# Effective hole mass, effective electron mass and mean nearest-neighbour distance of crystals of space group Cmcm

Listed below are 7 crystals of space group Cmcm, each with its effective hole mass, effective electron mass and mean nearest-neighbour distance, all calculated with r2SCAN as implemented in GPAW.

| crystal | hole mass (mₑ) | electron mass (mₑ) | mean nearest-neighbour distance (Å) |
|---|---|---|---|
| InI | 0.3 | 0.3 | 3.219 |
| InBr | 0.3 | 0.2 | 2.985 |
| AlIn3Te4 | 0.4 | 0.6 | 2.841 |
| AgBr | 0.8 | 0.2 | 2.865 |
| RbAuSe | 0.8 | 0.4 | 2.786 |
| NaMgF3 | 2.2 | 0.5 | 2.048 |
| NaPF4 | 2.3 | 1.4 | 1.769 |

In general, the effective hole mass decreases as the mean nearest-neighbour distance increases, although the correspondence is not strict. One departure concerns AgBr and AlIn3Te4. With a mean nearest-neighbour distance of 2.865 Å, AgBr exceeds AlIn3Te4 (2.841 Å), while its effective hole mass, at 0.8 mₑ, is larger than that of AlIn3Te4, at 0.4 mₑ.